Data set on films that contain boron: work function and density of states near the Fermi level

In the table, 20 films that contain boron are listed together with their work function and density of states near the Fermi level, obtained from PBE calculations performed in SIESTA. These calculations start from structures relaxed with a different method, PBEsol.

| crystal | crystal structure | film | work function (eV) | DOS within 0.2 eV of the Fermi level (states/eV per atom) |
|---|---|---|---|---|
| ReB2(10-10) | P6_3/mmc | 5.0 Å | 4.6 | 0.33 |
| LuNi2B2C(100) | I4/mmm | 3.4 Å | 4.3 | 0.52 |
| Co2W2BP(010) | Pmn2_1 | 5.8 Å | 4.8 | 1.04 |
| CoNiB2(100) | P2_1/m | 11.1 Å | 4.9 | 0.60 |
| CoB4(010) | Pnnm | 8.0 Å | 5.5 | 0.34 |
| AlB2(11-20) | P6/mmm | 9.0 Å | 4.7 | 0.18 |
| Co2B(101) | I4/mcm | 6.4 Å | 4.4 | 1.21 |
| NiB(001) | Cmcm | 4.5 Å | 5.1 | 0.30 |
| FeCoB(010) | Ima2 | 7.5 Å | 3.4 | 0.82 |
| Nb3B2(100) | P4/mbm | 12.3 Å | 3.5 | 0.50 |
| ScTaB2(100) | Pmn2_1 | 9.4 Å | 3.2 | 0.54 |
| Mn2Fe3Ni5B10(010) | – | 7 Å, Mn at the surface | 4.3 | 0.54 |
| Ta9Ga4B2(100) | – | 10 Å, B at the surface | 3.8 | 0.68 |
| Ti2BC(100) | – | 9 Å, Ti at the surface | 2.7 | 0.35 |
| ZnAlIr4B4(110) | C2/m | 8.5 Å | 4.3 | 0.55 |
| LaNiBP(100) | P4/nmm | 12.1 Å | 3.1 | 0.38 |
| ZrTi3B2C2(100) | – | 9 Å, Zr at the surface | 2.3 | 0.38 |
| Ni2B(101) | I4/mcm | 8.0 Å | 4.7 | 0.62 |
| YNi2B2C(100) | I4/mmm | 5.3 Å | 3.8 | 0.51 |
| TiB(001) | Pnma | 6.8 Å | 3.3 | 0.79 |

The densities of states near the Fermi level and work functions in the table show no consistent connection. Averaged over the 3 crystals that contain titanium, the work function is 2.8 eV. For the remaining crystals the mean is 4.3 eV.